Band gap and effective electron mass for a set of crystals of three elements

For 6 crystals of three elements, the table gives the band gap and effective electron mass as obtained from BLYP calculations carried out with SIESTA. The geometries entering these calculations come from an earlier relaxation with PBE. The column with the mean atomic mass is taken from the formula of each crystal rather than computed.

```
crystal          mean atomic mass (u)  band gap (eV)  electron mass (mₑ)
Zr3Si3N8 (R3)                      34            2.5               1.003
Al4P3N (R3m)                       27            0.5               0.206
Sc3B5N8 (C2)                       19            2.6               1.056
Rb3As5O9 (P31m)                    46            3.1               0.639
Zr3Sn3N8 (R3)                      53            1.1               0.301
HfSn3F10 (Pmmm)                    52            2.4               0.450
```

If the crystals are compared in pairs, the one with the larger effective electron mass mostly has the larger band gap too. The trend does not hold for Zr3Si3N8 and Rb3As5O9. With 1.003 mₑ, Zr3Si3N8 has the larger effective electron mass (against 0.639 mₑ for Rb3As5O9), but its band gap is smaller: 2.5 eV against 3.1 eV. The band gap ranges from 0.5 eV for Al4P3N to 3.1 eV for Rb3As5O9.

As is usual for BLYP, the calculated band gaps here are likely to be smaller than the measured ones.